## Crystals of space group R3m and their density of states near the Fermi level and Fermi velocity

The density of states near the Fermi level and Fermi velocity shown here for 10 crystals of space group R3m were obtained by calculation, with LDA as the method and GPAW 26.7.0 as the program. Before these calculations, the structures had been relaxed with a different method, PBE+D3(BJ). The column for mean atomic mass is determined by the formula alone, not by the calculations.

```
crystal,mean atomic mass (u),DOS within 0.2 eV of the Fermi level (states/eV per atom),mean Fermi velocity (×10⁵ m/s)
TiTeSe,85,0.60,1.912
HfTeS,113,0.39,2.095
TaS2,82,0.75,2.770
ZnSiCS,34,0.22,3.411
SnPbBi2,186,0.35,3.476
InAuSe2,117,0.22,3.489
GaAuTeSe,118,0.68,4.156
GaAgTeSe,96,0.68,4.642
SnSeS,77,0.34,5.900
Pt2TeS,137,0.53,6.547
```

Knowing the mean atomic mass of a crystal in this table tells us little about its density of states near the Fermi level. Averaged over the 5 crystals that contain tellurium, the density of states near the Fermi level comes to 0.58 states/eV per atom. For the remaining crystals the mean is 0.38 states/eV per atom.